The table below lists maximum gap near the Fermi level, maximum atomic spin moment and change in volume per atom for 10 point defects in crystals that contain fluorine, calculated with r2SCAN in VASP.

```
crystal   crystal structure                      defect  max. gap near the Fermi level (eV)  max. spin moment of an atom (μB)  change in volume (%)
SrClF                P4/nmm                       25% O                               4.543                              0.69                 1.372
BaClF                P4/nmm   S-doped, cell of 24 atoms                               3.700                              0.52                 0.606
Cs2IF                P4/mbm  Te-doped, cell of 32 atoms                               2.218                              0.43                 0.478
ZrZnF6                Fm-3m                     4.17% O                               5.462                              0.75                 0.298
BaIF                 P4/nmm   O-doped, cell of 24 atoms                               3.673                              0.64                 0.224
KIF4                 I4/mcm  Te-doped, cell of 24 atoms                               1.641                              0.49                -0.406
Cs2NaYF6              Fm-3m  Zr-doped, cell of 40 atoms                               7.357                              0.75                -0.633
SrF2               fluorite  Na-doped, cell of 24 atoms                               7.426                              0.10                -0.893
InF3                   R-3c  Zn-doped, cell of 32 atoms                               4.402                              0.23                -3.179
Cs2PtF6               P-3m1                      25% Sr                               2.068                              0.70                -4.372
```

Of all entries, SrClF with 25% O has the largest change in volume per atom, at 1.372 %. Cs2PtF6 with 25% Sr has the smallest, at -4.372 %. I see no consistent connection between change in volume per atom and maximum atomic spin moment in these data.